Minimum direct gap, surface energy, ionisation energy and electron affinity of films with (010) faces

Here we look at 8 films with (010) faces. For each one, the minimum direct gap, surface energy, ionisation energy and electron affinity were calculated with r2SCAN, using VASP.

| crystal | crystal structure | film | minimum direct gap (eV) | surface energy (J/m²) | ionisation energy (eV) | electron affinity (eV) |
|---|---|---|---|---|---|---|
| CaF2(010) | Pmc2_1 | 12.5 Å | 6.4 | 0.788 | 8.29 | 1.85 |
| ScIn2Cu3O6(010) | C2/m | 4.9 Å | 1.0 | 1.124 | 4.57 | 3.65 |
| AlBN2(010) | Cm | 6.7 Å | 2.5 | 2.231 | 5.17 | 2.68 |
| Mg3ZnCd2Te6(010) | Cm | 13.6 Å | 2.3 | 0.335 | 5.77 | 3.51 |
| Sr3As4(010) | Fdd2 | 8.9 Å | 1.0 | 0.551 | 3.38 | 2.48 |
| Al3Ga3Sb2As4(010) | Cm | 12.5 Å | 1.1 | 0.786 | 4.91 | 4.05 |
| Al3Ga3Sb2As3P(010) | Cm | 18.4 Å | 1.3 | 0.674 | 5.15 | 4.12 |
| Al2GaInSbAs3(010) | Cm | 8.3 Å | 1.7 | 0.651 | 5.29 | 3.95 |

The minimum direct gap and the ionisation energy tend to rise together in this table, although not without exception. Not every pair follows this. The ionisation energy of AlBN2(010) (5.17 eV) is lower than that of Mg3ZnCd2Te6(010) (5.77 eV), even though AlBN2(010) has a larger minimum direct gap, 2.5 eV against 2.3 eV. Among the crystals in the table, 4 contain arsenic. Their mean ionisation energy is 4.68 eV, whereas the mean for the others is 5.95 eV.